# Results: elastic constant C44, shear modulus, Fermi velocity and elastic constant C12 for crystals of the Cu3Au type

The table below lists the elastic constant C44, shear modulus, Fermi velocity and elastic constant C12 of 8 crystals of the Cu3Au type, which I calculated with PBEsol in GPAW 26.7.0.

<table>
<tr><th>crystal</th><th>C44 (GPa)</th><th>shear modulus (GPa)</th><th>mean Fermi velocity (×10⁵ m/s)</th><th>C12 (GPa)</th></tr>
<tr><td>Cd3Au</td><td>8.8</td><td>11</td><td>12.38</td><td>74.4</td></tr>
<tr><td>Al3Ag</td><td>13.9</td><td>23</td><td>12.88</td><td>61.5</td></tr>
<tr><td>YIn3</td><td>33.1</td><td>31</td><td>7.18</td><td>45.3</td></tr>
<tr><td>ZrCd3</td><td>57.7</td><td>36</td><td>3.91</td><td>76.5</td></tr>
<tr><td>AuPt3</td><td>80.8</td><td>62</td><td>4.03</td><td>225.6</td></tr>
<tr><td>Zn3W</td><td>112.7</td><td>89</td><td>5.86</td><td>128.8</td></tr>
<tr><td>HfCo3</td><td>118.7</td><td>86</td><td>2.38</td><td>172.1</td></tr>
<tr><td>ZrIr3</td><td>221.9</td><td>168</td><td>5.24</td><td>224.9</td></tr>
</table>

On the whole, the elastic constant C44 is lower where the Fermi velocity is higher. Zn3W and ZrCd3 go against this. Zn3W has the higher Fermi velocity of the two, 5.86 ×10⁵ m/s compared with 3.91 ×10⁵ m/s, but its elastic constant C44, 112.7 GPa, is higher than the 57.7 GPa of ZrCd3.